Debye temperature, elastic constant C44 and bulk modulus of crystals that contain oxygen

Each row of the table is one of 13 crystals that contain oxygen, and the columns give the Debye temperature, elastic constant C44 and bulk modulus. These values were obtained by calculation with PBEsol in Quantum ESPRESSO.

\begin{tabular}{lrrrr}
\hline
crystal & structure & elastic Debye temperature (K) & C44 (GPa) & bulk modulus (GPa) \\
\hline
Mg4ZnO5 & I4/mmm & 800 & 129 & 164.1 \\
Li2TaSbO6 & R3 & 598 & 122 & 141.2 \\
Ca2MgO3 & P-3m1 & 693 & 86 & 125.7 \\
Y2ScAlO6 & R-3 & 584 & 61 & 155.4 \\
NaLaZr2O6 & P4/mmm & 530 & 56 & 167.8 \\
SnSiO4 & F-43m & 350 & 35 & 111.8 \\
TiSiO4 & F-43m & 456 & 34 & 117.0 \\
RbYO2 & R-3m & 410 & 34 & 87.4 \\
ZrCdO3 & R-3 & 379 & 33 & 148.9 \\
SrWO4 & I4\_1/a & 307 & 32 & 72.5 \\
AlInCu2O4 & R-3m & 428 & 26 & 153.8 \\
LaScO3 & P-6m2 & 378 & 23 & 116.5 \\
Rb2O & antifluorite & 177 & 4 & 27.1 \\
\hline
\end{tabular}

For elastic constant C44, the table runs from 4 GPa for Rb2O up to 129 GPa for Mg4ZnO5. A crystal with a higher Debye temperature will, more often than not, also have a higher elastic constant C44.

The trend breaks for AlInCu2O4 and SnSiO4: AlInCu2O4 has a higher Debye temperature (428 K, against 350 K for SnSiO4), but the elastic constant C44 of AlInCu2O4 is lower, at 26 GPa against 35 GPa. LaScO3 and SrWO4 break the trend as well: LaScO3 has the higher Debye temperature (378 K against 307 K), yet its elastic constant C44 of 23 GPa is lower than the 32 GPa of SrWO4.